A table of maximum atomic spin moment and work function for films that contain cobalt

The table below gives the maximum atomic spin moment and work function for 10 films that contain cobalt. All numbers come from revPBE calculations run in SIESTA. Before these calculations, all structures were relaxed with PBE.

| crystal | crystal structure | film | max. spin moment of an atom (μB) | work function (eV) |
|---|---|---|---|---|
| Co3W(111) | Cu3Au type | 8.3 Å | 0.67 | 4.68 |
| Mn3CoB4(001) | – | 8 Å, Co at the surface | 2.05 | 4.64 |
| Fe2CoNi(110) | P4/mmm | 6.2 Å | 3.07 | 4.46 |
| FeCo(110) | CsCl type | 10.0 Å | 2.91 | 4.42 |
| CrFeCoSi(110) | F-43m | 4.0 Å | 2.74 | 4.36 |
| HfCo2Ni2As2(001) | – | 8 Å, Co at the surface | 1.39 | 4.26 |
| CaCo2P2(100) | I4/mmm | 3.9 Å | 0.00 | 4.19 |
| ZnCo(10-10) | P6/mmm | 7.1 Å | 1.49 | 4.17 |
| CoRh(11-20) | WC type | 4.0 Å | 2.11 | 3.97 |
| CoAg(11-20) | R-3m | 5.4 Å | 1.95 | 3.77 |

There is no obvious pattern linking the work function to the maximum atomic spin moment in these data. Co3W(111) has a work function of 4.68 eV. This is the largest work function in the table. CoAg(11-20) has the smallest work function, at 3.77 eV. A similar work function does not mean a similar maximum atomic spin moment. CaCo2P2(100) and ZnCo(10-10) show this with a work function of 4.19 eV and 4.17 eV, but a maximum atomic spin moment of 0.00 μB and 1.49 μB.